Calculated surface energy and mean nearest-neighbour distance of films with (10-10) faces

Listed below are 12 films with (10-10) faces together with their surface energy and mean nearest-neighbour distance, as calculated with PET-OMAD-S using UPET.

| crystal | crystal structure | film | surface energy (J/m²) | mean nearest-neighbour distance (Å) |
|---|---|---|---|---|
| InCuO2(10-10) | R-3m | 5.8 Å | 1.3 | 1.857 |
| ZnO(10-10) | wurtzite | 11.2 Å | 1.0 | 1.917 |
| TaNbC2(10-10) | R-3m | 4.6 Å | 3.7 | 2.062 |
| ZnSe(10-10) | wurtzite | 10.5 Å | 0.4 | 2.389 |
| GaAs(10-10) | wurtzite | 3.5 Å | 0.5 | 2.410 |
| Cd2SeS(10-10) | P6_3mc | 11.0 Å | 0.4 | 2.504 |
| InP(10-10) | wurtzite | 10.9 Å | 0.6 | 2.508 |
| ZnPtSn2(10-10) | P-3m1 | 11.4 Å | 0.8 | 2.625 |
| AuSn(10-10) | NiAs type | 11.5 Å | 0.7 | 2.795 |
| ZrTe(10-10) | NiAs type | 6.4 Å | 0.6 | 2.889 |
| ZrHf(10-10) | R-3m | 6.3 Å | 1.7 | 2.981 |
| Mg2Sc(10-10) | P6_3/mmc | 5.5 Å | 0.8 | 3.111 |

The mean nearest-neighbour distance and the surface energy show no clear relation in this table.